**Crystals of space group Pm: bulk modulus, volume per atom, Poisson's ratio and longitudinal speed of sound**

The table lists 9 crystals of space group Pm together with their bulk modulus, volume per atom, Poisson's ratio and longitudinal speed of sound, as calculated with PET-OMat-S in UPET.

```json
[
  {"crystal": "Si3GeSnC3", "bulk modulus (GPa)": 131.9, "volume per atom (Å³)": 14.19, "Poisson's ratio": 0.219, "longitudinal speed of sound (km/s)": 7.46},
  {"crystal": "Pt3IrSi4", "bulk modulus (GPa)": 187.4, "volume per atom (Å³)": 15.07, "Poisson's ratio": 0.316, "longitudinal speed of sound (km/s)": 4.88},
  {"crystal": "FeCo3B4", "bulk modulus (GPa)": 285.7, "volume per atom (Å³)": 7.83, "Poisson's ratio": 0.287, "longitudinal speed of sound (km/s)": 8.12},
  {"crystal": "Co2NiPtGe4", "bulk modulus (GPa)": 144.6, "volume per atom (Å³)": 14.28, "Poisson's ratio": 0.324, "longitudinal speed of sound (km/s)": 4.79},
  {"crystal": "Ni3Pd2PtSiGe2", "bulk modulus (GPa)": 164.3, "volume per atom (Å³)": 13.68, "Poisson's ratio": 0.373, "longitudinal speed of sound (km/s)": 4.70},
  {"crystal": "In4SbAsP2", "bulk modulus (GPa)": 47.1, "volume per atom (Å³)": 29.68, "Poisson's ratio": 0.272, "longitudinal speed of sound (km/s)": 4.01},
  {"crystal": "V2Pd2Si3Ge", "bulk modulus (GPa)": 141.7, "volume per atom (Å³)": 14.92, "Poisson's ratio": 0.291, "longitudinal speed of sound (km/s)": 5.96},
  {"crystal": "NiPdIr2Ge4", "bulk modulus (GPa)": 145.6, "volume per atom (Å³)": 15.60, "Poisson's ratio": 0.321, "longitudinal speed of sound (km/s)": 4.48},
  {"crystal": "Co2PdIrSi4", "bulk modulus (GPa)": 176.5, "volume per atom (Å³)": 13.18, "Poisson's ratio": 0.301, "longitudinal speed of sound (km/s)": 5.84}
]
```

On the whole, the volume per atom goes down as the longitudinal speed of sound goes up, although some crystals may not fit the trend. A case that breaks the pattern is V2Pd2Si3Ge next to Ni3Pd2PtSiGe2. Its longitudinal speed of sound is higher, 5.96 km/s compared with 4.70 km/s, and still its volume per atom is larger, 14.92 Å³ compared with 13.68 Å³. For the 3 crystals that contain cobalt, the volume per atom comes to 11.76 Å³ on average, against 17.19 Å³ for the remaining ones.

Keep in mind that these results say nothing about whether every crystal here can actually be made. Some exist only on paper.